Longitudinal speed of sound, elastic constant C44 and maximum zone-centre phonon frequency without LO shift for a set of crystals of space group R-3m

Given: the longitudinal speed of sound, elastic constant C44 and maximum zone-centre phonon frequency without LO shift of 12 crystals of space group R-3m, as calculated with MACE-MPA-0 in MACE 0.3.16.

```
crystal	longitudinal speed of sound (km/s)	C44 (GPa)	max. phonon at Γ, no LO shift (cm⁻¹)
AgMo	4.2	34	156.5
In2Fe4Co	4.9	43	227.5
Sn3PbS4	3.9	35	227.5
Co3Pd	5.7	85	235.1
Co3Rh	6.1	93	235.8
CoNiCu2	5.4	60	252.2
CaMgS2	6.8	44	297.8
Li6ZnCd	3.5	9	342.6
Zr5C2N3	8.3	181	543.5
Zr5Al2C3	7.2	101	588.9
Zr2HfNbO8	7.1	155	590.8
LiAg7O4	3.2	5	681.6
```

Crystals with a higher longitudinal speed of sound mostly have a higher elastic constant C44. The tendency does not hold for CaMgS2 against Co3Pd. With a longitudinal speed of sound of 6.8 km/s against 5.7 km/s, CaMgS2 still has an elastic constant C44 of 44 GPa, which is lower than the 85 GPa of Co3Pd. Split the table: 3 crystals contain zirconium, with a mean longitudinal speed of sound of 7.5 km/s. The others average 4.9 km/s.